# Elastic constant C33, shear modulus and volume per atom of crystals of space group P3m1 that contain phosphorus

This table collects elastic constant C33, shear modulus and volume per atom for 10 crystals of space group P3m1 that contain phosphorus, each calculated with LDA in GPAW 26.7.0.

```
crystal	C33 (GPa)	shear modulus (GPa)	volume per atom (Å³)
AlTlAsP	136.85	31.01	24.13
In2AsP	127.84	30.59	25.91
ZrPI	52.87	25.54	25.41
In3AsP2	127.17	32.49	25.42
GaAlP2	187.67	48.50	20.08
HfPI	50.05	25.90	25.21
InBPN	396.05	81.89	13.32
Al2InP3	157.07	42.03	21.51
B2PN	691.99	197.33	8.51
Al2PN	262.30	58.26	14.65
```

At the top of the range in shear modulus stands B2PN with 197.33 GPa. At the bottom stands ZrPI with 25.54 GPa. Crystals with a higher elastic constant C33 mostly have a higher shear modulus as well. Compare AlTlAsP with In3AsP2. AlTlAsP has the higher elastic constant C33, 136.85 GPa against 127.17 GPa, and still its shear modulus of 31.01 GPa is lower than the 32.49 GPa of In3AsP2. The mean shear modulus is 112.49 GPa among the 3 crystals that contain nitrogen and 33.72 GPa among the others.